Overview of maximum atomic spin moment and degree of spin polarisation near the Fermi level for crystals of space group I-42m

Below are 10 crystals of space group I-42m with their maximum atomic spin moment and degree of spin polarisation near the Fermi level, as calculated in GPAW 26.7.0 with PBE. Unlike the other columns, the mean atomic mass needs no calculation beyond the formula.

| crystal | mean atomic mass (u) | max. spin moment of an atom (μB) | degree of spin polarisation (%) |
|---|---|---|---|
| GeFe2O4 | 35.47 | 3.49 | 99.35 |
| CrCu2SnS4 | 53.25 | 2.17 | 73.05 |
| CoCu2SiS4 | 42.79 | 2.06 | 68.93 |
| MnAu4O4 | 100.76 | 0.63 | 59.76 |
| SrCaRu2O6 | 42.58 | 1.34 | 45.08 |
| CoCu2SiTe4 | 90.56 | 1.79 | 41.04 |
| CoCu2SnS4 | 54.12 | 2.00 | 39.51 |
| SrRu2PbO6 | 59.30 | 1.24 | 33.31 |
| NaLaRu2O6 | 46.00 | 1.25 | 32.28 |
| Cu2HgSnO4 | 63.80 | 0.06 | 20.27 |

There is a rough trend that the degree of spin polarisation near the Fermi level is higher where the maximum atomic spin moment is larger. CoCu2SnS4 and MnAu4O4 go the other way. Although the maximum atomic spin moment of CoCu2SnS4 (2.00 μB) is larger than that of MnAu4O4 (0.63 μB), the degree of spin polarisation near the Fermi level of CoCu2SnS4 (39.51 %) is lower than that of MnAu4O4 (59.76 %). If we split the table, the 3 crystals that contain ruthenium average 36.89 % in degree of spin polarisation near the Fermi level, and the remaining ones 57.42 %.

These results don't settle whether each crystal can be made. Some of them have only ever existed on paper.